# Crystals of space group I4/mmm: formation energy and mean nearest-neighbour distance

Below are formation energy and mean nearest-neighbour distance of 8 crystals of space group I4/mmm. None of the values is measured. They were computed in Quantum ESPRESSO with PBEsol. Mean atomic mass comes from the chemical formula, not from the calculations.

```
crystal        formation energy (eV/atom)  mean atomic mass (u)  mean nearest-neighbour distance (Å)
Ba2MgN2                           −0.4526                  65.4                               2.2573
HfAu2                             −0.6194                 190.8                               2.8701
Zn2SnO3                           −1.0167                  49.6                               2.1035
Y4AlN5                            −1.6018                  45.3                               2.2364
Ti3Nb2N5                          −1.6601                  39.9                               2.1017
La2CoO4                           −2.6755                  57.2                               2.1747
Ba2NiF6                           −3.1220                  49.7                               2.2457
Sr4HfTiNb2O12                     −3.1514                  47.7                               2.1485
```

The mean nearest-neighbour distance and the mean atomic mass tend to rise together. Crystals with a larger mean nearest-neighbour distance mostly have a higher mean atomic mass. The trend fails for Y4AlN5 and Zn2SnO3. By mean nearest-neighbour distance, Y4AlN5 is ahead: 2.2364 Å against 2.1035 Å. By mean atomic mass, the result is lower for Y4AlN5: 45.3 u against 49.6 u. HfAu2 has the largest mean nearest-neighbour distance in the table: 2.8701 Å. Ti3Nb2N5 has the smallest: 2.1017 Å.